**Computed volume per atom, density of states near the Fermi level and Fermi velocity for crystals of two elements**

The table lists the volume per atom, density of states near the Fermi level and Fermi velocity of 7 crystals of two elements, which we calculate with SOGGA11 in VASP.

\begin{tabular}{lrrrr}
\hline
crystal & structure & volume per atom (Å³) & DOS within 0.2 eV of the Fermi level (states/eV per atom) & mean Fermi velocity (×10⁵ m/s) \\
\hline
ThBi & CsCl type & 28.69 & 0.991 & 3.98 \\
TaAs & rock salt & 18.66 & 0.826 & 6.11 \\
ThBi & R-3m & 28.79 & 0.974 & 6.21 \\
TaP & rock salt & 16.71 & 0.728 & 7.18 \\
TaN & rock salt & 10.64 & 0.409 & 9.83 \\
HfN & rock salt & 11.55 & 0.299 & 10.93 \\
AlAg2 & I4/mmm & 17.33 & 0.243 & 11.26 \\
\hline
\end{tabular}

The data show a broad trend in which the density of states near the Fermi level is lower where the Fermi velocity is higher. ThBi (R-3m) departs from this trend: its Fermi velocity is higher than that of TaAs (6.21 ×10⁵ m/s against 6.11 ×10⁵ m/s), yet its density of states near the Fermi level is higher (0.974 states/eV per atom against 0.826 states/eV per atom). Moving one element down its group gives the series TaN 0.409 states/eV per atom, TaP 0.728 states/eV per atom, TaAs 0.826 states/eV per atom, and the density of states near the Fermi level grows at each step.